### Calculated shear modulus and density of crystals that contain zirconium

I calculated the shear modulus and density of 9 crystals that contain zirconium with PET-OMat-S, using UPET, and put the results in the table below. The mean atomic mass column comes straight from the chemical formula, not from the calculations.

```
crystal              shear modulus (GPa)  mean atomic mass (u)  density (g/cm³)
ZrHf5N8 (R-3m)                     78.74                    78              9.7
Zr2Hf2NbVN6 (P3m1)                124.74                    64              9.4
ZrNbAg2 (Amm2)                     35.75                   100              8.8
Zr7HfN8 (I4/mmm)                  129.89                    58              8.0
ZrNi6Si3Ge3 (P-6m2)                69.00                    57              7.3
Zr3NbC4 (Pm-3m)                   167.06                    52              6.8
Zr3HfSi4Ge4 (C222)                 80.45                    71              6.8
ZrHfV2Si4 (Pm)                     95.02                    60              6.6
BaZrGa6 (P4/mmm)                   29.71                    81              6.3
```

I get the highest shear modulus for Zr3NbC4, 167.06 GPa, and the lowest shear modulus for BaZrGa6, 29.71 GPa. Crystals with a higher mean atomic mass mostly have a lower shear modulus, though not in every case. It doesn't hold for every pair. For Zr2Hf2NbVN6 I get a mean atomic mass of 64 u and a shear modulus of 124.74 GPa, for ZrNi6Si3Ge3 a mean atomic mass of 57 u and a shear modulus of 69.00 GPa, so Zr2Hf2NbVN6 has the higher mean atomic mass but its shear modulus is higher. Zr7HfN8 and ZrNi6Si3Ge3 have nearly the same mean atomic mass (58 u and 57 u), but their shear modulus differs clearly: 129.89 GPa against 69.00 GPa.